### Point defects in crystals that contain silicon: gap between filled and empty levels and maximum atomic spin moment

The table lists gap between filled and empty levels and maximum atomic spin moment for 8 point defects in crystals that contain silicon. All values were calculated with vdW-DF-C09 in SIESTA 5.4.2. These calculations start from structures relaxed with another method, PBEsol.

```
crystal	crystal structure	defect	gap between filled and empty levels (eV)	max. spin moment of an atom (μB)
Co4SiGe3	R3	25% Fe, −1% biaxial strain in the (0001) plane	0.00	0.59
TiSiN2O	Cc	N vacancy (next to 2 Si and 1 Ti), cell of 29 atoms	0.14	0.43
SiC	wurtzite	H interstitial, cell of 49 atoms	0.18	0.41
Mg4SiGeO8	I-4	Mg vacancy, cell of 27 atoms	0.00	0.34
Y2Si2O7	C2/m	Sb-doped, cell of 33 atoms	0.53	0.33
SiO2	P4_12_12	12.5% B	0.13	0.21
Mg2SiO4	spinel	25% Ga	0.00	0.15
Mg2TiSiO6	R3	In-doped, cell of 40 atoms	0.00	0.12
```

The gap between filled and empty levels and the maximum atomic spin moment show no clear relation in this table. The crystals that contain magnesium number 3. Their gap between filled and empty levels is 0.00 eV on average, against 0.20 eV for the others.